Using VASP with PBEsol, I calculated the minimum optical phonon frequency and minimum direct gap of 11 crystals that contain rubidium, and these are the values.

```
crystal     structure  min. optical phonon at Γ (cm⁻¹)  minimum direct gap (eV)
Cs3RbBr4        Im-3m                               33                    4.184
CsRbI2          P-3m1                               44                    3.777
RbAlO2          Fd-3m                             −143                    3.363
Rb2CaH4        I4/mmm                               59                    3.108
Rb2AlInSe4      I-42m                               59                    2.100
RbLuTe2          R-3m                               63                    1.983
RbScHf2O6      P4/mmm                             −169                    1.761
RbHf2InO6      P4/mmm                              −61                    1.611
RbKCu2O4         Amm2                               74                    1.226
RbCdHCO3        P-6m2                             −230                    0.933
Rb2PdBr6        Fm-3m                               24                    0.439
```

Of all entries, RbKCu2O4 shows the highest minimum optical phonon frequency, at 74 cm⁻¹, while the lowest minimum optical phonon frequency belongs to RbCdHCO3, at −230 cm⁻¹. I find no clear link between the minimum direct gap and the minimum optical phonon frequency in this set. The mean minimum optical phonon frequency is −106 cm⁻¹ for the 5 crystals that contain oxygen and 47 cm⁻¹ for the remaining ones.

Where the table gives a negative phonon frequency, the frequency is in fact imaginary, which tells me the structure is not stable in this form. Calculations of this kind leave open whether all of these crystals can be made. Some have only been proposed on paper.